### Crystals that contain oxygen: calculated formation energy and band gap

The table lists the formation energy and band gap of 19 crystals that contain oxygen. We calculate all values with PBE in Quantum ESPRESSO 7.5.

| crystal | formation energy (eV/atom) | band gap (eV) |
|---|---|---|
| PbC3O8 (Cmmm) | 0.0563 | 0.00 |
| InHg3O2 (Pmma) | -0.1983 | 0.00 |
| CuAgH2O2 (P-4m2) | -0.3796 | 0.00 |
| Co2CuO4 (spinel) | -0.9574 | 0.00 |
| BaCu3Ru4O12 (Im-3) | -1.0163 | 0.00 |
| Al2CO (P-6m2) | -1.1959 | 1.72 |
| Na2BiSbO4 (P1) | -1.4050 | 1.29 |
| MgZnGe2O4 (Pm) | -1.5035 | 2.19 |
| Sr2BiAsO6 (I4/m) | -1.8860 | 1.64 |
| LaIn2BO6 (R32) | -1.9191 | 0.63 |
| Ca2HgB2O6 (R-3m) | -2.2161 | 1.00 |
| Ba2TaSbO6 (P4/mmm) | -2.4233 | 0.00 |
| Sc2TiBiO6 (R32) | -2.5654 | 0.00 |
| Li2Ti3NbO8 (R-3m) | -2.7265 | 0.00 |
| Zr2TiO6 (P-3m1) | -3.1455 | 1.91 |
| LaLuTa2O8 (C2) | -3.2305 | 4.05 |
| BaSr2Zr3O9 (P-3m1) | -3.2409 | 3.25 |
| La3ScO6 (R3) | -3.3830 | 4.04 |
| La4Zr3O12 (R-3) | -3.4476 | 4.02 |

The band gap and the formation energy run in opposite directions: where the band gap is larger, the formation energy is usually lower. The trend does not hold for Al2CO and Li2Ti3NbO8. Although the band gap of Al2CO is larger (1.72 eV against 0.00 eV), its formation energy is higher (-1.1959 eV/atom against -2.7265 eV/atom).

The trend also fails for Na2BiSbO4 relative to Sc2TiBiO6. For Na2BiSbO4 we obtain a band gap of 1.29 eV and a formation energy of -1.4050 eV/atom, and for Sc2TiBiO6 the values are 0.00 eV and -2.5654 eV/atom. Thus Na2BiSbO4 has the larger band gap but the higher formation energy. The 4 crystals that contain lanthanum have a mean band gap of 3.19 eV, and the remaining ones a mean band gap of 0.87 eV.

PBE usually underestimates band gaps relative to measurement.